### Densities of states near the Fermi level of crystals that contain sulfur

We report the densities of states near the Fermi level of 19 crystals that contain sulfur, calculated at the PBE level with PySCF. The geometries used here come from earlier relaxations with PBE+D3(BJ). We list the mean atomic mass for reference. It follows from the formula.

| crystal | structure | DOS within 0.2 eV of the Fermi level (states/eV per atom) | mean atomic mass (u) |
|---|---|---|---|
| GaS | NiAs type | 0.30 | 51 |
| MoS2 | R-3m | 0.34 | 53 |
| ReMoSe2S2 | P-6m2 | 0.38 | 84 |
| MoS2 | CdI2 type | 0.41 | 53 |
| TaSnSe2S2 | Pm | 0.41 | 87 |
| NbWS4 | P-6m2 | 0.42 | 67 |
| TaMoS4 | Pm | 0.43 | 68 |
| TaMoSe2S2 | P-6m2 | 0.44 | 83 |
| Ga2SeS2 | P-3m1 | 0.46 | 57 |
| NbMoSe2S2 | P-6m2 | 0.46 | 68 |
| NbWSe2S2 | P3m1 | 0.46 | 83 |
| NbMoSe2S2 | P3m1 | 0.46 | 68 |
| NbMoS4 | Pm | 0.47 | 53 |
| ReMoSe2S2 | P3m1 | 0.48 | 84 |
| HfMoS4 | Pm | 0.55 | 67 |
| TaS2 | P6_3/mmc | 0.74 | 82 |
| VSeS | P6_3mc | 0.77 | 54 |
| NbS2 | P6_3/mmc | 0.86 | 52 |
| NbTeS | R3m | 1.04 | 84 |

In this table, the density of states near the Fermi level and the mean atomic mass show no clear relation. The density of states near the Fermi level ranges from 0.30 states/eV per atom for GaS to 1.04 states/eV per atom for NbTeS.